This table gives calculated values of the minimum direct gap and mean nearest-neighbour distance for 8 films that contain gallium. The calculations used PBE and were carried out in Quantum ESPRESSO.

| crystal | crystal structure | film | minimum direct gap (eV) | mean nearest-neighbour distance (Å) |
|---|---|---|---|---|
| AlGaO3(100) | C2/m | 20.9 Å | 2.757 | 1.85 |
| Ga2O3(0001) | R-3c | 4.5 Å | 2.312 | 1.85 |
| AlGa2N3(11-20) | P3m1 | 6.4 Å | 1.856 | 1.87 |
| InGaZnO4(11-20) | R3m | 6.7 Å | 1.618 | 1.96 |
| AlGa2In2P5(11-20) | R3m | 8.0 Å | 1.608 | 2.41 |
| GaAlN2(11-20) | P3m1 | 4.8 Å | 1.542 | 1.85 |
| Al3Ga2As3P2(100) | Imm2 | 8.0 Å | 1.227 | 2.39 |
| GaIn5P6(10-10) | P31m | 18.7 Å | 0.964 | 2.49 |

- A larger minimum direct gap is, for the most part, accompanied by a smaller mean nearest-neighbour distance.
- One deviation concerns AlGa2N3(11-20) and GaAlN2(11-20). The minimum direct gap is larger for AlGa2N3(11-20), at 1.856 eV against 1.542 eV, but the mean nearest-neighbour distance of AlGa2N3(11-20), 1.87 Å, is larger than that of GaAlN2(11-20), 1.85 Å.
- Among the crystals in the table, 3 contain oxygen. Their mean minimum direct gap is 2.229 eV, compared with 1.439 eV for the remainder.